Formation energy and density of crystals that contain tin

The formation energy and density shown here for 9 crystals that contain tin were not measured but calculated, with PBEsol as implemented in VASP 6.6.1. The mean atomic mass required no calculation of the crystal and was obtained from the formula alone.

| crystal | mean atomic mass (u) | formation energy (eV/atom) | density (g/cm³) |
|---|---|---|---|
| Ca2SnPbO6 (P4/mmm) | 50.21 | -1.854 | 6.0 |
| Cs2Rb2Au7Sn2 (R3m) | 157.92 | -0.308 | 8.7 |
| CuSi2SnO6 (C2/c) | 33.44 | -2.041 | 4.3 |
| SnPb3S4 (Pmm2) | 108.57 | -0.524 | 7.1 |
| SiSn5N8 (Pm) | 52.41 | 0.011 | 5.7 |
| CuAg3Sn2 (Immm) | 104.10 | 0.026 | 9.2 |
| Zn3Sn2Te4Se (Cm) | 102.29 | -0.223 | 5.9 |
| Li2SnPb (Heusler) | 84.95 | -0.326 | 6.8 |
| CuAgAu3Sn3 (P3m1) | 139.81 | -0.085 | 11.2 |

A tendency was apparent for the density to be higher in crystals whose mean atomic mass was higher. A comparison of Cs2Rb2Au7Sn2 and CuAg3Sn2 gave a contrary result: Cs2Rb2Au7Sn2 had a higher mean atomic mass (157.92 u, against 104.10 u for CuAg3Sn2), but its density was lower (8.7 g/cm³, against 9.2 g/cm³). Because the volume per atom of Cs2Rb2Au7Sn2 (30.18 Å³) exceeded that of CuAg3Sn2 (18.83 Å³), Cs2Rb2Au7Sn2 had the lower density in spite of its heavier atoms. Although the mean atomic mass of CuAg3Sn2, 104.10 u, was close to that of Zn3Sn2Te4Se, 102.29 u, their density differed markedly, at 9.2 g/cm³ and 5.9 g/cm³.